## Crystals that contain zinc: band gaps

Here are 7 crystals that contain zinc with their band gaps. The values were calculated with HSE06@PBE, using GPAW. The structures were not relaxed with the same method. That step had been done with PBE beforehand. I should add that the mean atomic mass was not calculated in the runs. You get it from the formula alone.

| crystal | mean atomic mass (u) | band gap (eV) |
|---|---|---|
| ZnCd3SeS3 (Pmm2) | 72.2 | 1.91 |
| MgZn5Sn2Te8 (P3m1) | 100.6 | 1.08 |
| Mg7ZnO8 (P2/m) | 22.7 | 5.46 |
| Mg8ZnCdO10 (C2/m) | 26.6 | 4.30 |
| MgZnSiO4 (Imma) | 26.0 | 4.89 |
| Zn4SeS3 (P3m1) | 54.6 | 2.48 |
| KZnP (P6_3/mmc) | 45.2 | 1.67 |

The band gap is largest for Mg7ZnO8 (5.46 eV) and smallest for MgZn5Sn2Te8 (1.08 eV). On the whole, the mean atomic mass goes down as the band gap goes up: where the band gap is larger, the mean atomic mass is mostly lower. Compare ZnCd3SeS3 with KZnP: the band gap is 1.91 eV for ZnCd3SeS3 and 1.67 eV for KZnP, so ZnCd3SeS3 has the larger band gap. Even so, its mean atomic mass of 72.2 u is higher than the 45.2 u of KZnP. If you separate out the 3 crystals that contain oxygen, their mean band gap is 4.88 eV, compared with 1.78 eV for the rest.